## Change in volume per atom, distance to the site's neighbours and maximum gap near the Fermi level of point defects in crystals that contain silicon

The table holds calculated change in volume per atom, distance to the site's neighbours and maximum gap near the Fermi level for 10 point defects in crystals that contain silicon. The method was r2SCAN, and the program was VASP 6.6.1.

| crystal | crystal structure | defect | change in volume (%) | mean distance to neighbours (Å) | max. gap near the Fermi level (eV) |
|---|---|---|---|---|---|
| Si | C2/m | 6.25% Ga | 0.93 | 2.4359 | 0.352 |
| Rb2SiF6 | Fm-3m | H-doped, cell of 36 atoms | −0.16 | 1.5215 | 7.020 |
| Si6SnC7 | R3m | 5.56% Ga | 0.69 | 2.0287 | 1.549 |
| Mg8SiGe3 | Pm-3m | Sb-doped, cell of 24 atoms | 2.29 | 2.9124 | 0.318 |
| Al2SiO5 | P-1 | V-doped, cell of 32 atoms | 2.05 | 1.7805 | 2.671 |
| Si9Ge | I-4 | Sb-doped, cell of 30 atoms | 1.65 | 2.5745 | 0.718 |
| Si3Ge5Sn2 | Imm2 | Bi-doped, cell of 30 atoms | 3.70 | 2.7399 | 0.295 |
| NiSi3P4 | I-42m | As-doped, cell of 32 atoms | 0.79 | 2.3595 | 0.220 |
| Si3Ge2SnN8 | C2 | In-doped, cell of 28 atoms | 4.70 | 2.0953 | 1.855 |
| ZnSiAs2 | I-42d | Al-doped, cell of 32 atoms | 0.58 | 2.4344 | 1.505 |

The distance to the site's neighbours ranges from 1.5215 Å for H-doped Rb2SiF6 to 2.9124 Å for Sb-doped Mg8SiGe3. Crystals with a larger distance to the site's neighbours mostly have a smaller maximum gap near the Fermi level. The trend fails for Sb-doped Si9Ge and As-doped NiSi3P4. Their distance to the site's neighbours values are 2.5745 Å and 2.3595 Å. Their maximum gap near the Fermi level values are 0.718 eV and 0.220 eV. The maximum gap near the Fermi level of Sb-doped Si9Ge is larger, although its distance to the site's neighbours is larger. 4 crystals in the table contain germanium. Their mean distance to the site's neighbours is 2.5805 Å. The other crystals have a mean distance to the site's neighbours of 2.0934 Å.